Crystals that contain lead and their volume per atom and density

We calculated volume per atom and density for 15 crystals that contain lead with MACE-MPA-0, using MACE 0.3.16, and put the results in the table below. Just to be clear, the mean atomic mass comes from the formula, not from the calculations.

```
crystal                    mean atomic mass (u)  volume per atom (Å³)  density (g/cm³)
CaHfTiPbO6 (P-42_1m)                       57.0                 12.85            7.363
Pb4Bi2O (I4/mmm)                          180.4                 29.99            9.987
SrRu2PbO6 (I-42m)                          59.3                 12.70            7.751
K2PbO2 (Immm)                              63.5                 23.43            4.499
SnPbO3 (C2/m)                              74.8                 15.07            8.239
SrCa2PbO (P4/mmm)                          78.2                 25.10            5.173
SrGe2PbO6 (Fm-3m)                          53.6                 11.77            7.562
BaTi2PbS6 (P4/mmm)                         63.3                 22.00            4.775
PbSe (P6_3/mmc)                           143.1                 37.04            6.414
SrPbO3 (P3m1)                              68.6                 15.56            7.316
GePb3C2 (P3m1)                            119.7                 22.65            8.776
ScPbO3 (cubic perovskite)                  60.0                 14.15            7.043
CeGa2PbO6 (R32)                            58.3                 12.10            7.994
HfTiPb2O6 (P4/mmm)                         73.7                 13.51            9.053
Pb8SeS7 (P2/m)                            122.6                 27.63            7.367
```

In most cases, a crystal with a higher mean atomic mass also has a larger volume per atom. SnPbO3 and K2PbO2 don't follow the trend. The mean atomic mass of SnPbO3 is 74.8 u, that of K2PbO2 63.5 u, yet SnPbO3 has the smaller volume per atom: 15.07 Å³ against 23.43 Å³.